# Distance to the site's neighbours, density of states near the Fermi level and change in volume per atom computed for point defects in crystals that contain molybdenum

The table lists 12 point defects in crystals that contain molybdenum with their distance to the site's neighbours, density of states near the Fermi level and change in volume per atom. Every value comes from my PBEsol calculations in Quantum ESPRESSO 7.5.

```
crystal	crystal structure	defect	mean distance to neighbours (Å)	DOS within 0.4 eV of the Fermi level (states/eV per atom)	change in volume (%)
WMoN2	P6_3/mmc	Ti-doped, cell of 32 atoms	2.123	0.3	-0.6
MoB2	R-3m	12.5% Re	2.323	0.3	-0.4
AlNiCuMo	Pmmm	25% Ga	2.634	1.0	-0.1
Hf2Nb2Mo2C5	Cm	25% W	2.161	0.3	-0.1
Ti4Al3Mo	Cm	6.25% Nb, −3% biaxial strain in the (100) plane	2.921	0.9	-0.1
MoSiC2	P3m1	B-doped, cell of 48 atoms	2.098	0.5	0.4
TaWMo	I4mm	11.1% Nb	2.952	0.5	0.7
Pt2WMo	Pmm2	12.5% Au	2.794	0.7	0.8
Nb3Mo3N4	P4mm	25% C	2.166	0.4	1.1
BaMoO3	Cmmm	25% Sc, +2% biaxial strain in the (110) plane	2.092	0.3	1.2
MoN	P6_3mc	12.5% B	2.177	0.5	1.3
ZrMoN2	P-6	16.7% Pb	2.407	0.4	2.2
```

The change in volume per atom ranges from -0.6 % for Ti-doped WMoN2 up to 2.2 % for ZrMoN2 with 16.7% Pb. I can't find any clear relation between change in volume per atom and density of states near the Fermi level in this table.